For this report I calculated the volume per atom, density and formation energy of 14 crystals of four elements, using PBE+D3(BJ) in the unnamed code, and the results are gathered in the table below.

| crystal | volume per atom (Å³) | density (g/cm³) | formation energy (eV/atom) |
|---|---|---|---|
| VPt3Se7S (P3m1) | 19.70 | 8.578 | -0.447 |
| ZnHgTeSe (Pmm2) | 25.41 | 7.721 | -0.121 |
| TaWMo2S8 (Imm2) | 17.64 | 6.380 | -1.037 |
| Ga2Ag2TeSe3 (P3m1) | 27.15 | 5.502 | -0.054 |
| TaWAs2Cl2 (P-6m2) | 18.37 | 8.821 | -0.075 |
| CdHgTeS (P3m1) | 30.07 | 6.526 | -0.269 |
| ScBiTe2S (R3m) | 27.91 | 6.439 | -0.891 |
| Sb4Te3SeS2 (P1) | 28.29 | 5.946 | -0.183 |
| ZnSiCS (R3m) | 15.41 | 3.704 | 0.248 |
| NbRe3Se2S6 (P3m1) | 17.78 | 7.795 | -0.537 |
| TiW3Te4S4 (Pm) | 21.34 | 8.027 | -0.531 |
| NbW3Te4S4 (R3m) | 20.82 | 8.530 | -0.546 |
| Li3Al2GaS6 (C2) | 18.50 | 2.520 | -1.097 |
| Hf2TeSeS2 (P3m1) | 24.03 | 7.230 | -1.374 |

No clear trend links the formation energy to the volume per atom in this set of results. The formation energy is highest for ZnSiCS, at 0.248 eV/atom, and lowest for Hf2TeSeS2, at -1.374 eV/atom.